### Calculated mean nearest-neighbour distance and formation energy for a set of crystals that contain strontium

The mean nearest-neighbour distance and formation energy of 10 crystals that contain strontium were determined by PBE calculations in VASP and are presented below.

```
crystal              mean nearest-neighbour distance (Å)  formation energy (eV/atom)
K5Sr2As3 (I4/mmm)                                 3.3970                     −0.5834
SrIr2 (cubic Laves)                               2.8982                     −0.2574
BaSrIn4As4 (P-3m1)                                2.8613                     −0.6127
SrZn2Ga2 (P4/nmm)                                 2.7438                     −0.3544
SrCaF4 (P4/mmm)                                   2.4368                     −3.9209
Sr2Au3Sb3O8 (R32)                                 2.2583                     −1.0624
Sr2TlCuO5 (P4/mmm)                                2.1935                     −1.6001
BaSrTaInO6 (I4/mmm)                               2.1853                     −2.5983
SrTiRuPbO6 (P4mm)                                 2.1163                     −2.0617
BaSr2Ti3O9 (P3m1)                                 2.0566                     −3.1349
```

The highest formation energy in the table, −0.2574 eV/atom, belongs to SrIr2, and the lowest, −3.9209 eV/atom, to SrCaF4. A larger mean nearest-neighbour distance is, for the most part, accompanied by a higher formation energy. A counterexample is given by SrCaF4 and SrTiRuPbO6. With a mean nearest-neighbour distance of 2.4368 Å, SrCaF4 exceeds SrTiRuPbO6 (2.1163 Å) in this respect, but its formation energy, −3.9209 eV/atom, is lower than the −2.0617 eV/atom found for SrTiRuPbO6.